## Distance to the site's neighbours, maximum atomic spin moment, gap between filled and empty levels and change in volume per atom of point defects in crystals that contain oxygen, calculated

We calculated distance to the site's neighbours, maximum atomic spin moment, gap between filled and empty levels and change in volume per atom for 8 point defects in crystals that contain oxygen. The runs used r2SCAN+D3(BJ)-ATM in the unnamed plane-wave code. Results are in the table.

```json
[
  {"crystal": "MgZn2O3", "crystal structure": "Pmm2", "defect": "12.5% Ag", "mean distance to neighbours (Å)": 2.202, "max. spin moment of an atom (μB)": 0.28, "gap between filled and empty levels (eV)": 0.0, "change in volume (%)": 2.51},
  {"crystal": "SnO2", "crystal structure": "rutile", "defect": "12.5% P", "mean distance to neighbours (Å)": 2.407, "max. spin moment of an atom (μB)": 0.56, "gap between filled and empty levels (eV)": 0.0, "change in volume (%)": 13.27},
  {"crystal": "Mg2SiO4", "crystal structure": "P-3m1", "defect": "25% In", "mean distance to neighbours (Å)": 2.023, "max. spin moment of an atom (μB)": 0.27, "gap between filled and empty levels (eV)": 0.0, "change in volume (%)": 4.01},
  {"crystal": "Ba3SiO5", "crystal structure": "I4/mcm", "defect": "B-doped, cell of 72 atoms", "mean distance to neighbours (Å)": 1.511, "max. spin moment of an atom (μB)": 0.08, "gap between filled and empty levels (eV)": 0.0, "change in volume (%)": -1.02},
  {"crystal": "MgZnO2", "crystal structure": "Pmc2_1", "defect": "Ag-doped, cell of 32 atoms", "mean distance to neighbours (Å)": 2.202, "max. spin moment of an atom (μB)": 0.32, "gap between filled and empty levels (eV)": 0.3, "change in volume (%)": 1.80},
  {"crystal": "Mg5ZnO6", "crystal structure": "Amm2", "defect": "Au-doped, cell of 48 atoms", "mean distance to neighbours (Å)": 2.233, "max. spin moment of an atom (μB)": 0.42, "gap between filled and empty levels (eV)": 0.8, "change in volume (%)": 1.77},
  {"crystal": "Ba2LaRuO6", "crystal structure": "P-1", "defect": "Se-doped, cell of 40 atoms", "mean distance to neighbours (Å)": 2.394, "max. spin moment of an atom (μB)": 1.81, "gap between filled and empty levels (eV)": 0.9, "change in volume (%)": 3.60},
  {"crystal": "HfSiO4", "crystal structure": "I4_1/amd", "defect": "25% V", "mean distance to neighbours (Å)": 2.120, "max. spin moment of an atom (μB)": 0.98, "gap between filled and empty levels (eV)": 1.1, "change in volume (%)": -2.58}
]
```

Sorting by gap between filled and empty levels roughly sorts by maximum atomic spin moment too. A larger gap between filled and empty levels mostly means a larger maximum atomic spin moment. Ag-doped MgZnO2 and SnO2 with 12.5% P go against this. Ag-doped MgZnO2 has the larger gap between filled and empty levels (0.3 eV against 0.0 eV), yet its maximum atomic spin moment is smaller: 0.32 μB against 0.56 μB.